The following data cover 9 point defects in crystals that contain arsenic. For each crystal they give the outward shift of the neighbours, maximum shift of a host atom and defect formation energy, calculated with PET-OMat-S in UPET 0.3.1.

```
crystal      crystal structure                                                                      defect  mean outward shift of neighbours (Å)  max. shift of a host atom (Å)  defect formation energy (eV)
Ga3AlAs4                 P-43m                                         Ga-on-Al antisite, cell of 64 atoms                                   0.0                            0.0                          0.29
Ga3AsP2                     Cm                           Ga-on-As antisite (site 1 of 2), cell of 36 atoms                                   0.0                            0.1                          2.06
In6Sb5As                  P3m1                           Sb-on-In antisite (site 6 of 6), cell of 36 atoms                                   0.1                            0.2                          1.17
Al3SbAs2                  P3m1                           As-on-Sb antisite (site 2 of 2), cell of 36 atoms                                  −0.1                            0.2                         −0.85
Al3Sb2As                  Imm2  Al-on-Sb antisite, −1% biaxial strain in the (001) plane, cell of 30 atoms                                  −0.1                            0.2                          2.31
Al7As3P4                   R3m                                  As vacancy (site 2 of 3), cell of 41 atoms                                  −0.2                            0.3                          3.49
AlGa3Sb2As2               Pmm2                          Sb-on-Al antisite (next to 4 Sb), cell of 32 atoms                                   0.2                            0.3                          1.67
Al3Ga3As4P2               P3m1                         P vacancy (next to 1 Al and 3 Ga), cell of 35 atoms                                  −0.2                            0.4                          3.27
LuAsO4                I4_1/amd                                                As vacancy, cell of 47 atoms                                  −0.4                            1.9                          8.48
```

- The As vacancy in LuAsO4 shows the highest defect formation energy in the table, with 8.48 eV. The As-on-Sb antisite in Al3SbAs2 lies at the other end, with −0.85 eV.
- The data show a tendency for the defect formation energy and the maximum shift of a host atom to move together. A crystal with a higher defect formation energy mostly has a larger maximum shift of a host atom.
- One exception concerns the Ga-on-As antisite in Ga3AsP2 and the Sb-on-In antisite in In6Sb5As. Of the two, the Ga-on-As antisite in Ga3AsP2 has the higher defect formation energy, at 2.06 eV compared with 1.17 eV. Its maximum shift of a host atom of 0.1 Å is nevertheless smaller than the 0.2 Å found for the Sb-on-In antisite in In6Sb5As.
- A mean defect formation energy of 1.07 eV is found for the 4 crystals that contain antimony. The other crystals give a mean of 3.52 eV.

The defect energies assume exchange of atoms with the pure elements. The defects themselves are neutral.